Calculation record: surface energy, ionisation energy and band gap of films that contain rubidium

This table contains 21 films that contain rubidium. For each, the surface energy, ionisation energy and band gap were calculated with r2SCAN in VASP.

```
crystal           crystal structure    film  surface energy (J/m²)  ionisation energy (eV)  band gap (eV)
Rb2TeCl6(111)                 Fm-3m  18.3 Å                  0.076                   6.271          2.836
RbO(100)                       Immm   6.2 Å                  0.480                   2.120          1.279
RbAuI3(100)                    C2/m  11.7 Å                  0.127                   5.378          0.899
RbKS3(100)                   Cmc2_1  11.0 Å                  0.299                   4.791          1.751
Rb2PdC2(11-20)                P-3m1  10.7 Å                  0.338                   2.263          1.321
RbBr(110)                 rock salt  12.4 Å                  0.229                   5.674          4.416
Rb2ICl(110)                  P4/mmm   5.8 Å                  0.149                   5.598          4.463
RbK2Cl3(010)                   Immm   6.4 Å                  0.138                   6.401          5.618
Rb2SnBr6(111)                 Fm-3m  18.4 Å                  0.075                   6.626          1.830
Rb2SnCl6(111)                 Fm-3m   5.8 Å                  0.086                   7.246          3.466
CsRbO2(100)                    Imm2   8.4 Å                  0.402                   1.961          1.424
RbKIBr(110)                  P4/mmm   6.9 Å                  0.112                   6.038          4.812
RbNaF2(110)                  P4/mmm  13.2 Å                  0.008                   5.859          5.347
RbYS2(11-20)                   R-3m   4.1 Å                  0.506                   5.426          3.494
Rb2CuBr2Cl2(001)               Cmce   7.1 Å                  0.152                   6.394          1.056
Rb2S(111)              antifluorite  13.6 Å                  0.176                   3.000          2.226
Rb2SiF6(110)                  Fm-3m   8.9 Å                  0.217                   8.520          7.635
RbInTe2(101)                 I4/mcm  11.3 Å                  0.319                   4.898          1.694
RbSbF6(11-20)                   R-3  15.5 Å                  0.126                  10.199          6.090
Rb2PtC2(11-20)                P-3m1  11.0 Å                  0.354                   1.928          0.927
Rb2Se(110)             antifluorite   5.7 Å                  0.221                   3.240          2.047
```

The surface energy is highest for RbYS2(11-20), at 0.506 J/m², and lowest for RbNaF2(110), at 0.008 J/m². Across the table, the ionisation energy mostly decreases as the surface energy increases. Compared with RbNaF2(110), Rb2SiF6(110) has a higher surface energy (0.217 J/m² against 0.008 J/m²) but an ionisation energy that is higher (8.520 eV against 5.859 eV). This pair runs against the tendency. The mean surface energy is 0.120 J/m² among the 5 crystals that contain chlorine and 0.249 J/m² among the others. A similar surface energy does not imply a similar ionisation energy: Rb2SiF6(110) has 0.217 J/m² and 8.520 eV, Rb2Se(110) has 0.221 J/m² and 3.240 eV.